Calculated values of minimum direct gaps across crystals that contain strontium

For 14 crystals that contain strontium, we report the minimum direct gaps as obtained from calculations with LAK, run in VASP. The calculations start from crystal structures that had previously been relaxed with PBEsol. The mean atomic mass is included for reference and comes from the formula, not from the calculations.

| crystal | structure | mean atomic mass (u) | minimum direct gap (eV) |
|---|---|---|---|
| SrCa2Zr2Nb2O12 | R-3m | 38 | 2.89 |
| BaSrZrHfO6 | Pmmm | 59 | 4.23 |
| SrHf2SnO6 | P4/mmm | 66 | 3.60 |
| SrLi4CS | P-6m2 | 23 | 1.64 |
| Sr2ZrHfO6 | Fm-3m | 54 | 4.30 |
| Sr2TiSnO6 | Pmm2 | 44 | 3.38 |
| SrZn2As2 | P-3m1 | 74 | 1.08 |
| SrZrO3 | P4/mbm | 45 | 4.17 |
| BaSrTi2O6 | P4/mmm | 42 | 2.64 |
| SrSnO3 | Imma | 51 | 3.04 |
| Sr2TiPbO6 | Fm-3m | 53 | 2.49 |
| Sr2TiN2Cl2 | I4/mmm | 46 | 0.75 |
| SrZrO3 | Cmcm | 45 | 4.31 |
| BaSrTiSnO6 | F-43m | 49 | 3.77 |

Among the crystals listed, the largest minimum direct gap belongs to SrZrO3 (Cmcm) (4.31 eV) and the smallest minimum direct gap to Sr2TiN2Cl2 (0.75 eV). There is no evident connection between the minimum direct gap and the mean atomic mass of the crystals listed here. Splitting the table into the 11 crystals that contain oxygen and all others gives mean minimum direct gaps of 3.53 eV and 1.16 eV, respectively.